**Minimum direct gaps of crystals of three elements from calculation**

We calculated the minimum direct gaps of 10 crystals of three elements using PW91 as implemented in GPAW, and the results are collected in the following table. The crystal structures used in these calculations had previously been relaxed at the PBE level. The mean atomic mass given in the table follows from the composition alone and does not depend on the calculations.

| crystal | structure | mean atomic mass (u) | minimum direct gap (eV) |
|---|---|---|---|
| InAlSb2 | R3m | 96 | 0.15 |
| Tl3PBr6 | Fm-3m | 112 | 0.66 |
| K2PtC2 | P-3m1 | 59 | 0.98 |
| Zn3SO2 | Cmc2_1 | 43 | 1.23 |
| SnSiO4 | R-3m | 35 | 1.67 |
| ScInO3 | Cm | 42 | 2.36 |
| Hf2In2O7 | C2/m | 64 | 2.61 |
| Rb4AgCl5 | Immm | 63 | 2.76 |
| AlGaO3 | R-3 | 29 | 3.89 |
| RbAsF6 | R-3 | 34 | 4.92 |

A lower mean atomic mass is mostly found in crystals whose minimum direct gap is larger. Not all pairs follow the trend. For Hf2In2O7, the minimum direct gap is larger than for Zn3SO2 (2.61 eV against 1.23 eV), while the mean atomic mass of Hf2In2O7 (64 u) is higher than that of Zn3SO2 (43 u). Of all entries, RbAsF6 shows the largest minimum direct gap, 4.92 eV, and InAlSb2 the smallest, 0.15 eV.